Here are 7 crystals that contain carbon with their density and estimated Vickers hardness. These values come from MACE-MPA-0 calculations run in MACE 0.3.16.

| crystal | structure | density (g/cm³) | estimated Vickers hardness (GPa) |
|---|---|---|---|
| Si6GeSnC6 | R3m | 4.1 | 12.4 |
| Si5GeC4 | I-4m2 | 3.6 | 13.2 |
| SiSn5C6 | P31m | 6.3 | 9.0 |
| Si7SnC8 | P3m1 | 3.8 | 21.2 |
| GeSn3C2 | P3m1 | 6.3 | 3.3 |
| Ge4Sn3C3 | Cm | 6.1 | 4.9 |
| Si5Ge4C | Imm2 | 3.8 | 5.3 |

Looking down the columns, crystals with a higher estimated Vickers hardness usually show a lower density. For Si6GeSnC6 and Si5Ge4C, the estimated Vickers hardness is 12.4 GPa and 5.3 GPa, and the density is 4.1 g/cm³ and 3.8 g/cm³. Here the crystal with the higher estimated Vickers hardness has the higher density, against the tendency.